This entry records substitution energy, density of states near the Fermi level, change in volume per atom and distance to the site's neighbours for 13 niobium-doped crystals that contain silicon. None of the values are measured: each comes from an r2SCAN calculation in the unnamed code.

| crystal | crystal structure | defect | substitution energy (eV) | DOS within 0.4 eV of the Fermi level (states/eV per atom) | change in volume (%) | mean distance to neighbours (Å) |
|---|---|---|---|---|---|---|
| Ti5Si3 | P6_3/mcm | Nb-doped, cell of 48 atoms | 0.2 | 0.63 | 0.4 | 2.6300 |
| TiSi | Cmmm | Nb-doped, cell of 32 atoms | 0.4 | 0.55 | 0.7 | 2.7735 |
| Ti3TaSi4 | Pmmm | Nb-doped, cell of 32 atoms | -0.3 | 0.55 | 0.0 | 2.7830 |
| Ti3MoSi4 | Pmmm | Nb-doped, −1.5% biaxial strain in the (010) plane, cell of 32 atoms | -0.4 | 0.54 | 0.3 | 2.7761 |
| Ti2TaVSi4 | Pmm2 | Nb-doped, cell of 32 atoms | -0.2 | 0.50 | 1.3 | 2.8141 |
| Zr5Si3 | P6_3/mcm | Nb-doped, cell of 32 atoms | 0.1 | 0.48 | -0.9 | 2.7769 |
| TiWSiGe | Pmm2 | Nb-doped, cell of 32 atoms | -0.8 | 0.43 | 0.7 | 2.8424 |
| V5SiB2 | I4/mcm | Nb-doped, cell of 32 atoms | 0.4 | 0.40 | 1.6 | 2.3271 |
| Zr2HfTiSi4 | Pm | Nb-doped, cell of 32 atoms | 0.2 | 0.31 | 0.0 | 2.7198 |
| ZrHfTi2Si8 | Cm | Nb-doped, cell of 24 atoms | 0.5 | 0.30 | 0.6 | 2.7018 |
| HfSi2 | Cmcm | Nb-doped, cell of 30 atoms | 0.6 | 0.27 | -0.8 | 2.7519 |
| HfSi | Pnma | Nb-doped, cell of 32 atoms | 0.5 | 0.27 | -0.7 | 2.7165 |
| WSi2 | I4/mmm | Nb-doped, cell of 48 atoms | 2.7 | 0.14 | 1.4 | 2.6807 |

On the whole, crystals with a larger distance to the site's neighbours have a lower substitution energy. The tendency is not without exceptions. It does not hold for Nb-doped HfSi2 against Nb-doped Ti5Si3: distance to the site's neighbours 2.7519 Å against 2.6300 Å, but substitution energy 0.6 eV against 0.2 eV, so the substitution energy of Nb-doped HfSi2 is higher. Averaged over the 8 crystals that contain titanium, the substitution energy is -0.1 eV. For the remainder the average is 0.9 eV. The energies listed are for neutral defects, referenced to the pure elements for the atoms added or removed.